Each of the 13 crystals of space group R-3m in the table has been treated with PET-MAD-S 1.6 in UPET 0.3.1, and the Young's modulus, elastic constant C12 and elastic constant C33 given there are the results of these calculations.

<table>
<tr><th>crystal</th><th>Young's modulus (GPa)</th><th>C12 (GPa)</th><th>C33 (GPa)</th></tr>
<tr><td>BaSrI2F2</td><td>15.3</td><td>16.14</td><td>17.9</td></tr>
<tr><td>HgGeTe2</td><td>41.7</td><td>34.85</td><td>75.8</td></tr>
<tr><td>NaAsF4</td><td>53.4</td><td>71.57</td><td>82.7</td></tr>
<tr><td>ScGaSb2</td><td>66.8</td><td>43.94</td><td>99.5</td></tr>
<tr><td>Pb2BrN</td><td>55.6</td><td>44.95</td><td>104.3</td></tr>
<tr><td>SrPbF4</td><td>79.1</td><td>54.07</td><td>111.5</td></tr>
<tr><td>NaAgF2</td><td>30.0</td><td>40.38</td><td>111.7</td></tr>
<tr><td>LuYSe2F2</td><td>90.0</td><td>44.87</td><td>169.0</td></tr>
<tr><td>TaMoSi2</td><td>165.1</td><td>106.80</td><td>211.8</td></tr>
<tr><td>HfNb3N4</td><td>239.9</td><td>153.81</td><td>311.5</td></tr>
<tr><td>TaNb6N7</td><td>214.6</td><td>169.31</td><td>320.1</td></tr>
<tr><td>PtSnO2</td><td>74.7</td><td>97.42</td><td>327.7</td></tr>
<tr><td>Zr2Hf2PC3</td><td>330.8</td><td>94.97</td><td>352.3</td></tr>
</table>

A higher elastic constant C33 generally goes along with a higher Young's modulus in this table. The tendency is not without exceptions. Thus NaAgF2 has a higher elastic constant C33 than ScGaSb2 (111.7 GPa against 99.5 GPa), yet its Young's modulus is lower: 30.0 GPa compared with 66.8 GPa. In the case of PtSnO2 and TaMoSi2, the trend fails as well. With 327.7 GPa, the elastic constant C33 of PtSnO2 is higher than that of TaMoSi2 (211.8 GPa), whereas the Young's modulus of PtSnO2, at 74.7 GPa, is lower than the 165.1 GPa of TaMoSi2. At the upper end of the Young's modulus values stands Zr2Hf2PC3 with 330.8 GPa. The lower end is held by BaSrI2F2, with 15.3 GPa.